### Point defects in crystals that contain aluminium, maximum atomic spin moment, maximum gap near the Fermi level and change in volume per atom

Listed below are the maximum atomic spin moment, maximum gap near the Fermi level and change in volume per atom of 6 point defects in crystals that contain aluminium, as calculated with PBEsol in VASP 6.6.1.

```
crystal,crystal structure,defect,max. spin moment of an atom (μB),max. gap near the Fermi level (eV),change in volume (%)
Al3Ga5N8,P3m1,11.1% Mn,3.41,1.1,0.403
AlAgO2,P6_3/mmc,"Cd-doped, cell of 32 atoms",0.10,1.2,4.160
YScAl4N6,Cm,"C-doped, cell of 36 atoms",0.32,1.7,0.855
KAlSiO4,P6_3,"Sb-doped, cell of 42 atoms",0.17,2.3,2.971
GaAlN2,Cm,"Cd-doped, cell of 36 atoms",0.13,2.3,2.478
ScAl2GaN4,Pm,"Si-doped, cell of 32 atoms",0.20,2.6,-0.367
```

Of all crystals here, Si-doped ScAl2GaN4 comes out with the smallest change in volume per atom, −0.367 %. At the other end is Cd-doped AlAgO2, with 4.160 %. In most cases, the crystal with the larger change in volume per atom has the smaller maximum atomic spin moment. An exception: Al3Ga5N8 with 11.1% Mn has a change in volume per atom of 0.403 % and Si-doped ScAl2GaN4 one of −0.367 %, so the change in volume per atom of Al3Ga5N8 with 11.1% Mn is larger. Even so, the maximum atomic spin moment of Al3Ga5N8 with 11.1% Mn (3.41 μB) is larger than that of Si-doped ScAl2GaN4 (0.20 μB).